## Computed electronic permittivity and volume per atom across crystals that contain magnesium

For 17 crystals that contain magnesium, the electronic permittivity and volume per atom were calculated in the unnamed code at the PBEsol level and are listed below.

| crystal | electronic relative permittivity | volume per atom (Å³) |
|---|---|---|
| MgBe2P2 (P-3m1) | 9.8 | 14.07 |
| MgBe3Te4 (P-43m) | 7.1 | 24.71 |
| Mg6Se5S (P-62m) | 6.6 | 19.83 |
| Mg5SeS4 (C2/m) | 5.8 | 17.96 |
| MgCd3S4 (I-42m) | 5.6 | 24.13 |
| MgS (rock salt) | 5.5 | 17.39 |
| La2MgTiO6 (R-3) | 5.3 | 11.96 |
| Mg2SiSnN4 (Pc) | 5.2 | 12.23 |
| Mg4CdSe2S3 (R3m) | 4.8 | 24.36 |
| Mg8Se3S5 (P3m1) | 4.4 | 23.86 |
| MgC2 (P4_2/mnm) | 4.3 | 12.59 |
| MgSnO3 (Cmcm) | 4.3 | 10.86 |
| MgZr2O5 (Cmcm) | 4.0 | 13.37 |
| CaMgSn2O6 (R3) | 4.0 | 12.26 |
| Mg3ZnO4 (Pm-3m) | 3.8 | 9.45 |
| Mg3ZnO4 (P4/mmm) | 3.7 | 9.45 |
| MgZnF4 (I4_1md) | 2.3 | 11.30 |

Electronic permittivity ranges from 2.3 for MgZnF4 up to 9.8 for MgBe2P2. Where volume per atom is larger, electronic permittivity is usually higher too. Against the tendency, Mg4CdSe2S3 shows a larger volume per atom than MgBe2P2 (24.36 Å³ vs. 14.07 Å³), while its electronic permittivity is lower (4.8 vs. 9.8). For the 3 entries that contain zinc, the mean electronic permittivity comes to 3.3. For the rest it is 5.5.